## A table of elastic constant C13 and Poisson's ratio for crystals of space group P4/nmm that contain molybdenum

The table below lists the elastic constant C13 and Poisson's ratio of 8 crystals of space group P4/nmm that contain molybdenum, calculated with PET-OMAD-S in UPET 0.3.1. The formula alone determines the mean atomic mass, so that column is not a result of the calculations.

```
crystal	mean atomic mass (u)	C13 (GPa)	Poisson's ratio
WMoO6	47.0	77.91	0.26
MoO3	36.0	64.72	0.24
AgMo	101.9	138.18	0.37
TaMoN	97.0	170.20	0.28
TaMo	138.4	155.68	0.36
MoSiAs	66.3	119.89	0.32
TiMo2N	63.4	185.56	0.31
WMo	139.9	198.25	0.33
```

In most cases a crystal with a higher mean atomic mass than another also has a higher elastic constant C13. Not every pair follows this. For AgMo and TiMo2N the mean atomic mass is 101.9 u and 63.4 u, and the elastic constant C13 is 138.18 GPa and 185.56 GPa, so AgMo has the higher mean atomic mass but the lower elastic constant C13.